## Calculated effective hole mass and minimum direct gap of crystals that contain sulfur

Calculations with r2SCAN+SOC, run in the unnamed code, supplied the effective hole mass and minimum direct gap of the 6 crystals that contain sulfur collected in the table below. All values refer to crystal structures that were relaxed beforehand with r2SCAN. The mean atomic mass does not come from the calculations at all but simply from the composition in the formula.

\begin{tabular}{lrrrr}
\hline
crystal & structure & mean atomic mass (u) & hole mass (mₑ) & minimum direct gap (eV) \\
\hline
CdAg2SiS4 & I-42m & 61 & 0.98 & 1.530 \\
MgNb2S4 & Pnnm & 48 & 0.53 & 1.076 \\
LaHS & P4/nmm & 57 & 0.50 & 0.391 \\
CuSiAsS & R3m & 50 & 0.38 & 0.615 \\
BaTiAg2S4 & I222 & 66 & 0.35 & 0.584 \\
HfTiS4 & P-4m2 & 59 & 0.34 & 0.568 \\
\hline
\end{tabular}

In most cases, the crystals with the larger minimum direct gap are also the ones with the larger effective hole mass. The trend does not always hold. BaTiAg2S4 has a larger minimum direct gap than LaHS (0.584 eV against 0.391 eV), yet its effective hole mass is smaller: 0.35 mₑ compared with 0.50 mₑ. The minimum direct gap spans a range from 0.391 eV for LaHS up to 1.530 eV for CdAg2SiS4.